## Density and lattice parameter a across crystals of space group Fm-3m, calculated values

For 6 crystals of space group Fm-3m I calculated the density and lattice parameter a with HSE12s in the unnamed code. The results are in the table that follows. Mean atomic masses are taken from the formulas, not from the calculations.

```
crystal  density (g/cm³)  mean atomic mass (u)   a (Å)
Cu7Si                8.2                 59.11  7.2771
GaCu7                8.6                 64.32  7.3529
Cu7Ge                8.6                 64.68  7.3538
Rh7Sn               12.4                104.89  7.6583
Au7Sn               17.1                187.19  8.3548
Pt7Sn               19.8                185.53  7.9284
```

The order by lattice parameter a matches the order by mean atomic mass without a single exception. No crystal in the table exceeds Au7Sn in lattice parameter a (8.3548 Å), and none falls below Cu7Si (7.2771 Å).